Each of the 6 films with (11-20) faces below was calculated with PBEsol in Quantum ESPRESSO, and the table gives the resulting band gap, electron affinity and ionisation energy.

| crystal | crystal structure | film | band gap (eV) | electron affinity (eV) | ionisation energy (eV) |
|---|---|---|---|---|---|
| Zn3Cd2S5(11-20) | R3m | 3.9 Å | 2.58 | 3.6 | 6.145 |
| Ga4InSbAs4(11-20) | R3m | 8.3 Å | 0.85 | 4.0 | 4.852 |
| Na2YBiS4(11-20) | – | 8 Å, Y at the surface | 2.70 | 2.4 | 5.059 |
| CaLiGaAs2(11-20) | P3m1 | 6.2 Å | 0.73 | 3.7 | 4.410 |
| ZnCdAsI(11-20) | R3m | 8.9 Å | 1.34 | 3.9 | 5.241 |
| Li2Ga2S3O(11-20) | – | 8 Å, O at the surface | 2.23 | 3.5 | 5.781 |

In most cases a crystal whose electron affinity is larger than another's has a band gap that is smaller. One case against the tendency: Zn3Cd2S5(11-20) has an electron affinity of 3.6 eV and Li2Ga2S3O(11-20) one of 3.5 eV, but the band gap of Zn3Cd2S5(11-20) (2.58 eV) is larger than that of Li2Ga2S3O(11-20) (2.23 eV). No crystal here has an electron affinity above that of Ga4InSbAs4(11-20), which is 4.0 eV, and none has one below that of Na2YBiS4(11-20), which is 2.4 eV. The mean electron affinity is 3.2 eV for the 3 crystals that contain sulfur and 3.9 eV for those that do not.